The following table contains the longitudinal speed of sound, Poisson's ratio, c-axis Drude plasma energy and elastic constant C44 of 11 crystals of space group R-3m that contain nitrogen. All values are calculated, using PBEsol in VASP.

\begin{tabular}{lrrrr}
\hline
crystal & longitudinal speed of sound (km/s) & Poisson's ratio & c-axis Drude plasma energy (eV) & C44 (GPa) \\
\hline
LuZrN2 & 6.8 & 0.203 & 6.431 & 182.4 \\
YHfN2 & 6.8 & 0.207 & 6.791 & 182.4 \\
YZrN2 & 8.0 & 0.209 & 6.411 & 170.2 \\
LaHfN2 & 6.0 & 0.236 & 4.767 & 141.3 \\
LaZrN2 & 6.9 & 0.238 & 5.517 & 135.2 \\
ZrHfN2 & 6.8 & 0.252 & 7.442 & 210.3 \\
Hf2AlN & 5.2 & 0.252 & 4.278 & 90.6 \\
Ti3N2 & 8.1 & 0.302 & 2.819 & 61.3 \\
Mg2Ni3N & 6.1 & 0.328 & 5.273 & 38.3 \\
Al2PN & 7.9 & 0.352 & 4.670 & 77.6 \\
Nb2AlN & 5.7 & 0.417 & 2.152 & 13.9 \\
\hline
\end{tabular}

Crystals with a higher c-axis Drude plasma energy tend to have a higher elastic constant C44 as well. Mg2Ni3N and Hf2AlN run against this tendency. Mg2Ni3N has the higher c-axis Drude plasma energy of the two (5.273 eV against 4.278 eV), yet its elastic constant C44 is lower (38.3 GPa against 90.6 GPa). The mean c-axis Drude plasma energy is 6.450 eV among the 4 crystals that contain zirconium and 4.393 eV among those that do not.